Table of density, formation energy and lattice parameter a for crystals of space group P6/mmm that contain palladium

In this experiment 6 crystals of space group P6/mmm that contain palladium were calculated with r2SCAN in the unnamed plane-wave code, and their density, formation energy and lattice parameter a are set out below. The mean atomic mass is not a calculated result. It follows directly from the chemical formula.

\begin{tabular}{lrrrr}
\hline
crystal & density (g/cm³) & formation energy (eV/atom) & a (Å) & mean atomic mass (u) \\
\hline
LaPd2 & 8.62 & -0.7814 & 4.5184 & 117.2 \\
CaPd5 & 8.85 & -0.3810 & 5.2949 & 95.4 \\
LaPd2Si3 & 7.00 & -0.6395 & 5.3631 & 72.7 \\
LaGa3Pd2 & 8.47 & -0.8056 & 5.4313 & 93.5 \\
LaAl3Pd2 & 6.45 & -0.8847 & 5.5031 & 72.1 \\
LaPd2Ge3 & 8.31 & -0.5843 & 5.5552 & 94.9 \\
\hline
\end{tabular}

The density and the lattice parameter a broadly run against each other: crystals whose density is higher mostly have a smaller lattice parameter a. A departure from this is found for CaPd5 and LaPd2. Although the density of CaPd5 is higher (8.85 g/cm³ versus 8.62 g/cm³), its lattice parameter a is larger (5.2949 Å versus 4.5184 Å). The lattice parameter a ranges from 4.5184 Å for LaPd2 to 5.5552 Å for LaPd2Ge3.